This table lists 12 point defects in crystals that contain copper. For each one it gives the distance to the site's neighbours and density of states near the Fermi level. All values were calculated with PBEsol in VASP.

```
crystal   crystal structure                      defect  mean distance to neighbours (Å)  DOS within 0.4 eV of the Fermi level (states/eV per atom)
CoCu                   R-3m                      25% Al                            2.510                                                      0.836
Fe2CuO4              spinel  Au-doped, cell of 28 atoms                            2.107                                                      0.801
LaCu5                P6/mmm                    6.67% Au                            2.634                                                      0.603
Zr2CuSb3              P-4m2                    16.7% Si                            2.723                                                      0.552
In5Ni6Cu               Pmm2                      10% Pb                            2.593                                                      0.506
Cu                      fcc  Fe-doped, cell of 27 atoms                            2.506                                                      0.475
NiCuSi         half-Heusler  Au-doped, cell of 24 atoms                            2.423                                                      0.474
CuPdP                 P-62m                     16.7% S                            2.529                                                      0.412
Cu3AsSe4              I-42m  Hg-doped, cell of 32 atoms                            2.624                                                      0.393
Al3CuAg                P3m1  Au-doped, cell of 45 atoms                            2.740                                                      0.303
CuBiTeO              P4/nmm                     12.5% N                            2.273                                                      0.167
CuSnPF               P4/mmm                    12.5% Ag                            2.351                                                      0.162
```

The density of states near the Fermi level doesn't tell you much about the distance to the site's neighbours here. They aren't related in any clear way. Which crystal has the largest distance to the site's neighbours? That's Au-doped Al3CuAg, at 2.740 Å. The smallest belongs to Au-doped Fe2CuO4, at 2.107 Å.